Calculated mean nearest-neighbour distance and band gap of sheets that contain iodine

The table lists the mean nearest-neighbour distance and band gap of 11 sheets that contain iodine, as calculated with PBEsol in VASP 6.6.1.

\begin{tabular}{lrr}
\hline
crystal & mean nearest-neighbour distance (Å) & band gap (eV) \\
\hline
RhAsI & 2.530 & 0.0 \\
Rh3IrAs4I4 & 2.530 & 0.0 \\
Fe2AsI & 2.469 & 0.0 \\
CoPd5I2 & 2.677 & 0.0 \\
CuI2 & 2.720 & 0.0 \\
MnICl & 2.649 & 0.9 \\
Zr2Hf2P4I3Cl & 2.628 & 1.1 \\
SbI3 & 3.012 & 2.2 \\
CaSnI2F2 & 2.678 & 2.2 \\
CdIBr & 2.854 & 2.6 \\
Ba3SrI4F4 & 2.866 & 4.1 \\
\hline
\end{tabular}

A general tendency is observed for the mean nearest-neighbour distance and the band gap to rise together. An exception is formed by CuI2 and Zr2Hf2P4I3Cl: CuI2 has the larger mean nearest-neighbour distance (2.720 Å against 2.628 Å), yet its band gap is smaller (0.0 eV against 1.1 eV).